## Calculated band gap, mean nearest-neighbour distance and density for crystals that contain nitrogen

For 12 crystals that contain nitrogen the band gap, mean nearest-neighbour distance and density were computed with PBE+D3, using VASP 6.6.1, and the results are listed below. The average atomic mass is just a consequence of the composition, so it is not an output of the calculations.

```
crystal     structure  band gap (eV)  mean nearest-neighbour distance (Å)  mean atomic mass (u)  density (g/cm³)
Si3N4          P6_3/m          4.267                                1.739                    20            3.159
Al3InN4         Pm-3m          1.941                                2.130                    31            5.410
GaN          wurtzite          1.815                                1.957                    42            6.007
InAlN2         P4/mmm          1.202                                2.210                    42            6.513
SnH5CBr3N2       Amm2          0.849                                1.639                    34            3.148
AlIn3N4         Pm-3m          0.484                                2.280                    53            7.486
Au4NF           P-43m          0.000                                2.032                   137           11.900
InN         rock salt          0.000                                2.338                    64            8.365
Al2PN           P-6m2          0.000                                2.113                    25            2.524
B2PN            P-6m2          0.000                                1.683                    17            2.193
In6PN5           P3m1          0.000                                2.205                    66            6.340
Al6PN5           P3m1          0.000                                1.933                    22            3.089
```

If you compare densities and mean nearest-neighbour distances, the crystals with the higher densities mostly also have the larger mean nearest-neighbour distances. An example that does not fit is Si3N4 against Al2PN: 3.159 g/cm³ against 2.524 g/cm³ in density, but 1.739 Å against 2.113 Å in mean nearest-neighbour distance, so the mean nearest-neighbour distance of Si3N4 is smaller. InAlN2 and Au4NF break the pattern as well. Although Au4NF has the higher density (11.900 g/cm³, compared with 6.513 g/cm³ for InAlN2), its mean nearest-neighbour distance of 2.032 Å is smaller than the 2.210 Å of InAlN2. The mean nearest-neighbour distance is largest for InN, with 2.338 Å, and smallest for SnH5CBr3N2, with 1.639 Å.